# Results for crystals that contain nickel: minimum optical phonon frequency and volume per atom

I calculated the minimum optical phonon frequency and volume per atom of 13 crystals that contain nickel with MACE-MPA-0, using MACE 0.3.16, and the values are collected below. I list the mean atomic mass for reference. It comes from the formula, not from the calculations.

```
crystal        structure  mean atomic mass (u)  min. optical phonon at Γ (cm⁻¹)  volume per atom (Å³)
ScNiBi      half-Heusler                 104.2                            166.5                20.466
Al2CoNi           P4/mmm                  42.9                            160.7                11.801
VNiSi4              R-3m                  37.0                            135.1                14.125
CoNi2B3             Cmcm                  34.8                            129.6                 7.897
Al7Co2Ni5           P2/m                  42.9                            101.8                11.895
Fe3Ni2IrB6          Amm2                  45.2                             85.6                 8.319
Ta3Ni         Cu3Au type                 150.4                             64.4                15.867
Al5Ni               Amm2                  32.3                             57.6                14.918
In2Ni3Sb          P6/mmm                  87.9                             54.7                17.521
Ti4NiRh5          P4/mmm                  76.5                             51.4                14.591
NiCuS2             P-6m2                  46.6                            -49.8                16.196
Al2Ni2CuIr         P-4m2                  71.2                            -52.3                15.475
LaScNiO4            I4mm                  43.8                           -176.6                12.293
```

The volume per atom and the minimum optical phonon frequency do not appear to be related in any clear way here. The mean minimum optical phonon frequency is 130.7 cm⁻¹ for the 3 crystals that contain cobalt and 33.7 cm⁻¹ for the remaining ones. Of all entries, ScNiBi shows the highest minimum optical phonon frequency, at 166.5 cm⁻¹, while the lowest minimum optical phonon frequency belongs to LaScNiO4, at -176.6 cm⁻¹. In the table, a negative phonon frequency stands for an imaginary one. Where one appears, the structure is not stable in this form.